## Calculated elastic constant C11 and mean nearest-neighbour distance of crystals that contain arsenic

For each of 8 crystals that contain arsenic, the table gives elastic constant C11 and mean nearest-neighbour distance. The values come from calculations with PET-OMat-S, carried out in UPET.

```
crystal                C11 (GPa)  mean nearest-neighbour distance (Å)
Mg3Cu3As4 (P-43m)           86.5                                 2.52
ZnInAsSe (R3m)              86.9                                 2.53
Mg3Fe3As4 (P-43m)           96.4                                 2.45
Al2InAs3 (P3m1)            108.8                                 2.51
SrZrPd2As2 (R3m)           132.2                                 2.67
Al3AsP2 (I-4m2)            144.7                                 2.41
Y4ScAs5 (I4/m)             159.2                                 2.84
MnCoAs (half-Heusler)      196.2                                 2.39
```

Sorting the entries by mean nearest-neighbour distance does not bring the elastic constant C11 into any clear order. The elastic constant C11 is highest for MnCoAs (196.2 GPa) and lowest for Mg3Cu3As4 (86.5 GPa).